Collected below are 9 films with (0001) faces and their mean nearest-neighbour distance, work function and surface energy, each value the result of an LDA calculation in VASP 6.6.1.

```
crystal      crystal structure    film  mean nearest-neighbour distance (Å)  work function (eV)  surface energy (J/m²)
Hf(0001)                P6/mmm  10.1 Å                                2.818               3.469                  1.956
Te(0001)                P3_221  15.9 Å                                2.843               4.634                  0.557
GaP(0001)                 R-3m  12.6 Å                                2.301               4.692                  1.670
Ti(0001)                   hcp  20.4 Å                                2.748               4.660                  2.227
LiHg3(0001)           P6_3/mmc   4.7 Å                                3.022               4.234                  0.608
Pb(0001)                   hcp   8.8 Å                                3.410               4.378                  0.536
Ni(0001)                   hcp   4.0 Å                                2.383               5.473                  2.382
Ge(0001)                   hcp  10.0 Å                                2.842               4.544                  0.551
Mg3Sn(0001)           P6_3/mmc   5.1 Å                                3.082               3.975                  0.627
```

Looking at work function alone, Ni(0001) leads with 5.473 eV, and Hf(0001) trails with 3.469 eV. By and large, the larger the mean nearest-neighbour distance, the smaller the work function. Pb(0001) and Hf(0001) go against this tendency. Pb(0001) has the larger mean nearest-neighbour distance (3.410 Å against 2.818 Å), yet its work function is larger than that of Hf(0001): 4.378 eV compared with 3.469 eV.